**Calculated maximum atomic spin moment and density of states near the Fermi level of films with (10-10) faces**

Here we compare 7 films with (10-10) faces. For each, the table gives the maximum atomic spin moment and density of states near the Fermi level. These were calculated with r2SCAN, using the unnamed plane-wave code. Before these calculations, all structures had been relaxed with PBE.

```
crystal             crystal structure                     film  max. spin moment of an atom (μB)  DOS within 0.2 eV of the Fermi level (states/eV per atom)
Ti3ZnAg2Ge3(10-10)                  –  12 Å, Zn at the surface                              0.67                                                       0.50
Ti3TlAg2Ge3(10-10)                  –  12 Å, Tl at the surface                              0.86                                                       0.53
Ti3Ag2PdGe3(10-10)                  –  12 Å, Pd at the surface                              0.90                                                       0.49
TiAgGe(10-10)                       –  12 Å, Ag at the surface                              0.95                                                       0.44
CoRh(10-10)                      R-3m                    6.1 Å                              2.25                                                       0.95
CrSb(10-10)                 NiAs type                    3.5 Å                              3.60                                                       1.04
Mn3CdTe4(10-10)                 P-3m1                    3.7 Å                              4.27                                                       0.47
```

Compare the density of states near the Fermi level with the maximum atomic spin moment. No clear pattern connects the two in this table.